# Elastic constant C11, elastic constant C44 and bulk modulus of crystals of three elements

Each of the 18 crystals of three elements in this table has its elastic constant C11, elastic constant C44 and bulk modulus given, calculated with PET-OMat-S+D3(BJ) in UPET.

| crystal | structure | C11 (GPa) | C44 (GPa) | bulk modulus (GPa) |
|---|---|---|---|---|
| ZrZnI6 | R3 | 29 | 7 | 12.9 |
| RbMgSb | P4/nmm | 52 | 9 | 23.5 |
| CsCdP | P4/nmm | 58 | 14 | 24.7 |
| Bi3Te2Se | P3m1 | 65 | 25 | 38.4 |
| GaAuTe2 | I-42d | 70 | 26 | 52.6 |
| NaLi5Sb2 | P3m1 | 72 | 15 | 29.2 |
| Al2TeSe | P3m1 | 77 | 4 | 28.4 |
| ZrPI | P3m1 | 81 | 12 | 28.1 |
| Ga5Sb4As | I-4 | 88 | 41 | 53.2 |
| In3As2P | P6_3mc | 92 | 22 | 55.5 |
| Lu2ZnS4 | spinel | 104 | 38 | 74.8 |
| AlInSe3 | R3c | 117 | 23 | 69.5 |
| Bi2S2O | P4/nmm | 136 | 15 | 67.2 |
| LiBS2 | I-42d | 142 | 55 | 74.6 |
| Ca3AsN | Pm-3m | 157 | 51 | 67.0 |
| Hf3Si3N8 | P-6 | 186 | 38 | 142.8 |
| LiTlC | half-Heusler | 199 | 49 | 87.7 |
| YAlN2 | P4/mmm | 378 | 147 | 180.9 |

- Crystals with a higher elastic constant C11 mostly have a higher bulk modulus too.
- Compare Ca3AsN and Lu2ZnS4. The elastic constant C11 of Ca3AsN is higher, 157 GPa against 104 GPa, but its bulk modulus is lower: 67.0 GPa against 74.8 GPa.
- The bulk modulus ranges from 12.9 GPa for ZrZnI6 up to 180.9 GPa for YAlN2.
- Of the crystals here, 3 contain nitrogen. The bulk modulus averages 130.2 GPa among them and 48.0 GPa among the rest.